### Calculated Young's modulus and elastic constant C12 of crystals that contain tin

The table below lists the calculated Young's modulus and elastic constant C12 of 7 crystals that contain tin, obtained with PBE in the unnamed plane-wave code.

```
crystal           structure  Young's modulus (GPa)  C12 (GPa)
SnSiO4              P-42_1m                 304.69      136.7
BaSnO3     cubic perovskite                 217.56       76.0
Sn3N4                  P31c                 116.97       83.0
Si2Sn                  P3m1                 102.98       35.0
Ni2AgSn             Heusler                  83.95      129.4
CdSn3Te4              Pm-3m                  59.24       10.2
Ge3Sn3As8                R3                  39.03       20.5
```

At the top of the range stands SnSiO4, with an elastic constant C12 of 136.7 GPa. At the bottom stands CdSn3Te4, with 10.2 GPa. Next, set elastic constant C12 against Young's modulus. On the whole, the crystals with a higher elastic constant C12 are those with a higher Young's modulus. Ni2AgSn runs against this trend. Its elastic constant C12 is higher than that of BaSnO3 (129.4 GPa against 76.0 GPa), yet its Young's modulus is lower (83.95 GPa against 217.56 GPa).